**Table of bulk modulus, effective hole mass and shear modulus for crystals of space group Pm**

The table below gives the bulk modulus, effective hole mass and shear modulus of 12 crystals of space group Pm, which I calculated with PBEsol in VASP.

| crystal | bulk modulus (GPa) | hole mass (mₑ) | shear modulus (GPa) |
|---|---|---|---|
| ScZnAlSnN4 | 156.01 | 0.4 | 61.51 |
| Al2GaBP2N2 | 141.66 | 0.4 | 73.16 |
| AlGa2InAsP3 | 76.04 | 0.2 | 42.24 |
| Al4As3P | 75.72 | 0.3 | 39.41 |
| Zn3CdSeS3 | 69.78 | 0.4 | 26.83 |
| Al4Ga2Sb3P3 | 66.34 | 0.2 | 36.39 |
| Al2In2SbAsP2 | 63.50 | 0.1 | 31.63 |
| MgMnCd2S4 | 61.15 | 0.5 | 16.67 |
| CaY2TeSe3 | 41.76 | 0.3 | 27.36 |
| Ga2Sb2As3P | 35.27 | 0.4 | 18.35 |
| AlIn3S4 | 32.33 | 0.4 | 21.12 |
| CsRbGe2I6 | 8.50 | 0.7 | 3.30 |

Crystals with a higher shear modulus mostly have a higher bulk modulus as well. Al2In2SbAsP2 and Zn3CdSeS3 go against this: Al2In2SbAsP2 has the higher shear modulus of the two (31.63 GPa against 26.83 GPa), yet its bulk modulus is lower (63.50 GPa against 69.78 GPa). ScZnAlSnN4 has the highest bulk modulus in the table, at 156.01 GPa, and CsRbGe2I6 the lowest, at 8.50 GPa.